**Calculated maximum shift of a host atom, defect formation energy, outward shift of the neighbours and gap between filled and empty levels of point defects in crystals that contain silicon**

For 11 point defects in crystals that contain silicon, the maximum shift of a host atom, defect formation energy, outward shift of the neighbours and gap between filled and empty levels were calculated with r2SCAN using VASP, and the results are collected in the table below.

\begin{tabular}{lrrrrrr}
\hline
crystal & crystal structure & defect & max. shift of a host atom (Å) & defect formation energy (eV) & mean outward shift of neighbours (Å) & gap between filled and empty levels (eV) \\
\hline
Hf2SiGeO8 & I-4 & Hf vacancy (site 2 of 2), cell of 23 atoms & 0.3 & 19.62 & 0.1 & 0.0 \\
Mg3In2SiO8 & Cm & In vacancy (site 1 of 2), cell of 27 atoms & 0.3 & 9.51 & 0.2 & 0.1 \\
Ge2SiN4 & I-42d & Ge vacancy, cell of 27 atoms & 0.1 & 8.07 & 0.1 & 0.5 \\
Si7SnC8 & Cm & Si vacancy (site 5 of 7), cell of 31 atoms & 0.3 & 7.39 & 0.3 & 0.3 \\
SiGe3O8 & Immm & O vacancy (site 3 of 3), cell of 35 atoms & 0.1 & 5.07 & -0.1 & 2.2 \\
Si5Ge3 & Cmm2 & Ge vacancy (next to 1 Ge and 3 Si), cell of 31 atoms & 0.5 & 3.66 & -0.3 & 0.0 \\
SiGe & Imm2 & Si vacancy (site 3 of 5), cell of 31 atoms & 0.2 & 3.25 & -0.1 & 0.0 \\
Cd2SiGeAs4 & I-4 & Si vacancy, cell of 31 atoms & 0.6 & 3.08 & -0.6 & 0.0 \\
HfPtSi & Pnma & Pt-on-Si antisite, cell of 24 atoms & 0.2 & 1.25 & 0.0 & 0.0 \\
Si4Ge3Sn & Pmm2 & Ge-on-Sn antisite, cell of 32 atoms & 0.1 & -0.37 & -0.1 & 0.7 \\
Si7Sn & Amm2 & Si-on-Sn antisite, cell of 32 atoms & 0.2 & -0.84 & -0.2 & 0.6 \\
\hline
\end{tabular}

In most cases, a larger gap between filled and empty levels is accompanied by a smaller maximum shift of a host atom. The In vacancy in Mg3In2SiO8 departs from this tendency: its gap between filled and empty levels is larger than that of the Si vacancy in SiGe (0.1 eV against 0.0 eV), yet its maximum shift of a host atom is larger (0.3 Å against 0.2 Å). Another case of this kind concerns the Si vacancy in Si7SnC8 and the Pt-on-Si antisite in HfPtSi. Of the two, the Si vacancy in Si7SnC8 has the larger gap between filled and empty levels, 0.3 eV as opposed to 0.0 eV, whereas its maximum shift of a host atom is larger: 0.3 Å against 0.2 Å for the Pt-on-Si antisite in HfPtSi.

Energies are reported for neutral defects, the atoms being exchanged with the pure elements.